## Comparing films with (11-20) faces by band gap and surface energy

For 7 films with (11-20) faces, we calculated the band gap and surface energy with PBE, using GPAW 26.7.0, and gathered the results in the table.

| crystal | crystal structure | film | band gap (eV) | surface energy (J/m²) |
|---|---|---|---|---|
| MgCdTe2(11-20) | P3m1 | 4.6 Å | 2.5 | 0.206 |
| LaAgO2(11-20) | R-3m | 7.7 Å | 2.5 | 0.623 |
| LiInTe2(11-20) | P3m1 | 9.2 Å | 1.1 | 0.181 |
| CaGaGeH(11-20) | P3m1 | 4.2 Å | 0.6 | 0.721 |
| NaCoO2(11-20) | R-3m | 8.8 Å | 0.0 | 1.561 |
| Nb3VC2(11-20) | P3m1 | 6.2 Å | 0.0 | 3.028 |
| HfTiH4(11-20) | R-3m | 6.6 Å | 0.0 | 1.598 |

Here surface energy and band gap pull in opposite directions. Where the surface energy is higher, the band gap is usually smaller. Not every crystal fits. LaAgO2(11-20) has a surface energy of 0.623 J/m² and LiInTe2(11-20) one of 0.181 J/m², so the surface energy of LaAgO2(11-20) is higher. Yet the band gap of LaAgO2(11-20) is larger: 2.5 eV against 1.1 eV. Nb3VC2(11-20) has the highest surface energy in the table, at 3.028 J/m², and LiInTe2(11-20) the lowest, at 0.181 J/m².